# Crystals of space group Pmmm that contain silicon compared by band gaps

We calculated the band gaps of 6 crystals of space group Pmmm that contain silicon with LDA. The calculations used SIESTA 5.4.2. The table gives the results. The structures come from an earlier relaxation with PBE. Mean atomic masses are taken from the formula alone.

| crystal | mean atomic mass (u) | band gap (eV) |
|---|---|---|
| Fe3Ni3Si2 | 50 | 0.0 |
| TiTaSiGe | 82 | 0.0 |
| W2SiGeO8 | 50 | 0.0 |
| SiGeSn2O8 | 39 | 0.6 |
| Zr2SiGeO8 | 34 | 0.8 |
| Hf2SiGeO8 | 49 | 1.0 |

In most cases, a larger band gap goes with a lower mean atomic mass. An exception is Hf2SiGeO8. Its band gap of 1.0 eV is larger than the 0.6 eV of SiGeSn2O8. Its mean atomic mass of 49 u is higher than the 39 u of SiGeSn2O8.